# Computed density, volume per atom and density of states near the Fermi level for crystals of space group Pm-3m

For 13 crystals of space group Pm-3m, the density, volume per atom and density of states near the Fermi level were calculated with optB88-vdW using CP2K 2026.2, and the results are collected in the table below. The mean atomic mass requires no calculation. It is obtained from the formula of each crystal.

| crystal | density (g/cm³) | mean atomic mass (u) | volume per atom (Å³) | DOS within 0.2 eV of the Fermi level (states/eV per atom) |
|---|---|---|---|---|
| YB6 | 3.73 | 22.0 | 9.79 | 0.123 |
| LaB6 | 4.70 | 29.1 | 10.29 | 0.124 |
| ZrRu3C | 9.72 | 81.3 | 13.88 | 0.327 |
| Ti3AlC | 4.15 | 36.5 | 14.61 | 0.624 |
| Ti3TlC | 7.73 | 72.0 | 15.47 | 0.871 |
| Ta3AlC | 12.28 | 116.4 | 15.73 | 1.395 |
| Lu3InN | 10.70 | 130.7 | 20.29 | 0.386 |
| Sc3InB | 4.25 | 52.1 | 20.37 | 1.088 |
| Sc3TlB | 5.69 | 70.0 | 20.41 | 1.026 |
| Lu3InP | 8.52 | 134.1 | 26.15 | 0.380 |
| Cd4Te3S | 6.56 | 108.1 | 27.37 | 0.483 |
| La3InN | 6.56 | 109.1 | 27.60 | 0.482 |
| SrP6 | 2.21 | 39.1 | 29.41 | 0.411 |

In most cases, a higher density is accompanied by a higher mean atomic mass. The tendency does not hold for LaB6 and SrP6. The density is 4.70 g/cm³ for LaB6 and 2.21 g/cm³ for SrP6, but the mean atomic mass of LaB6, 29.1 u, is lower than the 39.1 u of SrP6. It may appear surprising that SrP6 is less dense than LaB6, given that its atoms are heavier. The explanation is that they take up more room (29.41 Å³ per atom against 10.29 Å³). As density is mean atomic mass over volume per atom, this is sufficient to account for the difference. The density ranges from 2.21 g/cm³ for SrP6 to 12.28 g/cm³ for Ta3AlC. The 4 crystals that contain boron have a mean density of 4.59 g/cm³, against 7.60 g/cm³ for the remaining crystals.